**Table of formation energy and volume per atom: crystals that contain tungsten**

We calculated formation energy and volume per atom for 8 crystals that contain tungsten with MACE-MPA-0, running MACE. The values follow.

```
crystal             formation energy (eV/atom)  volume per atom (Å³)
WAs (wurtzite)                           0.400                 17.31
Al2W (P6_3/mmc)                          0.371                 17.17
WMo3 (P2/m)                              0.000                 15.76
VW (R-3m)                               -0.076                 14.89
TiWC2 (P-4m2)                           -0.082                 12.70
MnFeW2Si4 (Pmc2_1)                      -0.095                 13.14
Ti3WSi2Ge2 (Pmmm)                       -0.282                 15.35
WMoN2 (Imm2)                            -0.333                  9.86
```

Of all entries, WAs has the largest volume per atom (17.31 Å³) and WMoN2 the smallest (9.86 Å³). Formation energy and volume per atom tend to rise together in this table. An exception is TiWC2. Its formation energy, -0.082 eV/atom, is higher than that of Ti3WSi2Ge2, -0.282 eV/atom, but its volume per atom, 12.70 Å³, is smaller than the 15.35 Å³ of Ti3WSi2Ge2.